Below, 8 crystals that contain tellurium are compared by their elastic constant C11 and longitudinal speed of sound, each calculated with r2SCAN+D3(BJ) as implemented in the unnamed plane-wave code.

```
crystal       structure  C11 (GPa)  longitudinal speed of sound (km/s)
Zn2Hg2TeSe2S        R3m      82.51                                 3.5
Mg4Hg2Te3Se3       P3m1      63.22                                 3.5
Zn3TeS2           I-4m2     122.23                                 4.8
ZnHgTeSe            R3m      81.34                                 3.3
Cd3TeS2           I-4m2      83.15                                 3.8
AgInTe2           I-42d      55.26                                 3.3
CdTe           wurtzite      60.92                                 3.2
PdTe2         CdI2 type     127.67                                 3.5
```

The highest elastic constant C11 in the table belongs to PdTe2 (127.67 GPa), and the lowest to AgInTe2 (55.26 GPa). There is a general trend for the longitudinal speed of sound to be higher where the elastic constant C11 is higher. Not every crystal follows this pattern. Compare PdTe2 and Cd3TeS2, whose elastic constant C11 values are 127.67 GPa and 83.15 GPa, respectively. Although the elastic constant C11 of PdTe2 is higher, its longitudinal speed of sound (3.5 km/s) is lower than that of Cd3TeS2 (3.8 km/s).